Calculated density, mean nearest-neighbour distance and effective hole mass for crystals that contain gallium

We calculated the density, mean nearest-neighbour distance and effective hole mass of 11 crystals that contain gallium with LDA, using CP2K, and collect the values below. It remains open from these calculations whether all of the crystals can be made, since some exist only on paper.

```json
[
  {"crystal": "GaIn3Se3S", "structure": "P3m1", "density (g/cm³)": 5.42, "mean nearest-neighbour distance (Å)": 2.555, "hole mass (mₑ)": 0.116},
  {"crystal": "Al2GaBAs4", "structure": "Cm", "density (g/cm³)": 4.54, "mean nearest-neighbour distance (Å)": 2.256, "hole mass (mₑ)": 0.214},
  {"crystal": "GaInS2", "structure": "R3m", "density (g/cm³)": 4.57, "mean nearest-neighbour distance (Å)": 2.414, "hole mass (mₑ)": 0.254},
  {"crystal": "Al2GaInP4", "structure": "Cm", "density (g/cm³)": 3.57, "mean nearest-neighbour distance (Å)": 2.362, "hole mass (mₑ)": 0.280},
  {"crystal": "AlGa3In2N6", "structure": "Cm", "density (g/cm³)": 6.18, "mean nearest-neighbour distance (Å)": 1.939, "hole mass (mₑ)": 0.388},
  {"crystal": "GaBN2", "structure": "R3m", "density (g/cm³)": 5.34, "mean nearest-neighbour distance (Å)": 1.640, "hole mass (mₑ)": 0.596},
  {"crystal": "Al2GaN3", "structure": "I4/mmm", "density (g/cm³)": 5.41, "mean nearest-neighbour distance (Å)": 2.007, "hole mass (mₑ)": 0.715},
  {"crystal": "YAl2Ga2InP6", "structure": "Cm", "density (g/cm³)": 3.65, "mean nearest-neighbour distance (Å)": 2.379, "hole mass (mₑ)": 0.767},
  {"crystal": "Zn2GaPN4", "structure": "I-4", "density (g/cm³)": 5.76, "mean nearest-neighbour distance (Å)": 1.775, "hole mass (mₑ)": 0.968},
  {"crystal": "Sc2GaAsN4", "structure": "Pm", "density (g/cm³)": 4.72, "mean nearest-neighbour distance (Å)": 1.929, "hole mass (mₑ)": 1.227},
  {"crystal": "GaNO4", "structure": "I-4", "density (g/cm³)": 3.86, "mean nearest-neighbour distance (Å)": 1.449, "hole mass (mₑ)": 2.570}
]
```

No crystal in the table exceeds the effective hole mass of GaNO4, and none falls below that of GaIn3Se3S. As the effective hole mass grows, the mean nearest-neighbour distance tends to fall, though not in every case. Compare YAl2Ga2InP6 and AlGa3In2N6: the effective hole mass is 0.767 mₑ for YAl2Ga2InP6 and 0.388 mₑ for AlGa3In2N6, while the mean nearest-neighbour distance is 2.379 Å and 1.939 Å. Against the tendency, the mean nearest-neighbour distance of YAl2Ga2InP6 is larger.